Below are calculated values for 20 single layers. The table gives the work function and mean nearest-neighbour distance, computed with PBEsol in VASP.

| crystal | work function (eV) | mean nearest-neighbour distance (Å) |
|---|---|---|
| AgF | 7.38 | 2.36 |
| Nb3MoO8 | 7.28 | 2.04 |
| Pt2WO6 | 7.10 | 2.01 |
| IrO2 | 6.36 | 2.01 |
| VCrF6 | 6.02 | 1.92 |
| Ti3SnS8 | 6.00 | 2.43 |
| CrS2 | 5.71 | 2.32 |
| Nb2Se3S | 5.66 | 2.51 |
| Ta2NiS4 | 5.62 | 2.41 |
| TiMoSe4 | 5.60 | 2.52 |
| AlGa3P2Br2 | 5.30 | 2.45 |
| Zr2TeSe2S | 5.13 | 2.64 |
| W2Se3S | 5.08 | 2.46 |
| Zr2Hf2Te4Se3S | 5.02 | 2.69 |
| TaSnTe4 | 4.93 | 2.80 |
| SnTe5 | 4.91 | 2.94 |
| TiPt2TeSe4S | 4.67 | 2.47 |
| Nb2PdTe6 | 4.62 | 2.70 |
| WMo3Te8 | 4.51 | 2.72 |
| ReMoSe4 | 4.32 | 2.50 |

Of all crystals in the table, SnTe5 has the largest mean nearest-neighbour distance and VCrF6 the smallest. In general, a larger work function goes with a smaller mean nearest-neighbour distance. TaSnTe4 and ReMoSe4 go against this. TaSnTe4 has a larger work function (4.93 eV against 4.32 eV), yet its mean nearest-neighbour distance is larger (2.80 Å against 2.50 Å). AgF and VCrF6 form one more exception. The work function is larger for AgF (7.38 eV) than for VCrF6 (6.02 eV). The mean nearest-neighbour distance, however, is larger for AgF. It is 2.36 Å, compared with 1.92 Å for VCrF6. With almost equal work functions (6.02 eV and 6.00 eV), VCrF6 and Ti3SnS8 still differ clearly in mean nearest-neighbour distance: 1.92 Å against 2.43 Å.